Table of outward shift of the neighbours, maximum shift of a host atom and maximum gap near the Fermi level for point defects in crystals that contain selenium

Here are outward shift of the neighbours, maximum shift of a host atom and maximum gap near the Fermi level for 9 point defects in crystals that contain selenium. The calculations used GFN1-xTB and were carried out in tblite 0.8.0.

```
crystal     crystal structure                                                                                 defect  mean outward shift of neighbours (Å)  max. shift of a host atom (Å)  max. gap near the Fermi level (eV)
WSe2                 P6_3/mmc                 Se vacancy, −4.5% biaxial strain in the (0001) plane, cell of 23 atoms                                -0.059                          0.094                               0.245
W2Se3S                   P3m1                                             Se vacancy (site 1 of 3), cell of 23 atoms                                -0.075                          0.101                               0.281
W2Mo2TeSe7               P3m1                                             Se vacancy (site 5 of 7), cell of 35 atoms                                -0.163                          0.199                               0.421
WMoSe4                  P-6m2  Se vacancy (next to 3 Mo), −1.6% biaxial strain in the (0001) plane, cell of 23 atoms                                -0.124                          0.214                               0.447
W3MoSe6S2                P3m1                                             Se vacancy (site 6 of 6), cell of 35 atoms                                -0.145                          0.181                               0.505
W2SeS3                   P3m1                              Se-on-W antisite (next to 3 S and 3 Se), cell of 24 atoms                                 0.002                          0.110                               0.588
WMoSe3S                  P3m1                                                     Mo-on-W antisite, cell of 24 atoms                                 0.029                          0.029                               0.925
WMoSe2S2                   Pm                              W-on-Mo antisite (next to 1 S and 5 Se), cell of 24 atoms                                -0.033                          0.035                               1.329
WSeS                        –                                      Se vacancy (site 3 of 3), sheet, cell of 26 atoms                                -0.082                          0.173                               1.391
```

The maximum shifts of a host atom mostly run against the outward shifts of the neighbours. A crystal with a larger outward shift of the neighbours usually has a smaller maximum shift of a host atom. The Se-on-W antisite in W2SeS3 and the Se vacancy in WSe2 are one exception to this. The outward shift of the neighbours of the Se-on-W antisite in W2SeS3 is larger (0.002 Å against -0.059 Å). Its maximum shift of a host atom is larger (0.110 Å against 0.094 Å). The mean maximum shift of a host atom is 0.105 Å for the 6 crystals that contain sulfur. For the remaining crystals it is 0.169 Å.